## Surface energy and mean nearest-neighbour distance across films that contain beryllium

The table below lists the surface energy and mean nearest-neighbour distance of 12 films that contain beryllium, calculated with MACE-MPA-0 in MACE 0.3.16.

| crystal | crystal structure | film | surface energy (J/m²) | mean nearest-neighbour distance (Å) |
|---|---|---|---|---|
| BeO(001) | P4_2/mnm | 13.4 Å | 1.932 | 1.60 |
| Be4CdSe2S3(11-20) | R3m | 3.6 Å | 0.279 | 2.10 |
| MnBe3(111) | Cu3Au type | 9.3 Å | 2.238 | 2.20 |
| Zn2BeSeS2(010) | Imm2 | 22.2 Å | 0.449 | 2.22 |
| BeCo(110) | CsCl type | 7.3 Å | 2.692 | 2.24 |
| Be3CdTe2S2(11-20) | R3m | 5.9 Å | 0.279 | 2.25 |
| Be2Cd2TeS3(11-20) | P3m1 | 7.8 Å | −0.060 | 2.29 |
| HfBe2(11-20) | P6/mmm | 5.6 Å | 2.143 | 2.30 |
| LiBeAs(100) | P4/nmm | 3.7 Å | 0.611 | 2.33 |
| BeAl2Ni3(010) | Cmmm | 12.0 Å | 1.536 | 2.36 |
| Ta2Be(101) | I4/mcm | 3.8 Å | 2.575 | 2.44 |
| BeCd4Te3Se2(010) | Cm | 6.5 Å | 0.206 | 2.56 |

Of the crystals in the table, BeCd4Te3Se2(010) has the largest mean nearest-neighbour distance, at 2.56 Å, and BeO(001) has the smallest, at 1.60 Å. No consistent pattern links the surface energy to the mean nearest-neighbour distance among these crystals. Although MnBe3(111) and Zn2BeSeS2(010) are almost equal in mean nearest-neighbour distance (2.20 Å and 2.22 Å), they differ markedly in surface energy (2.238 J/m² and 0.449 J/m²).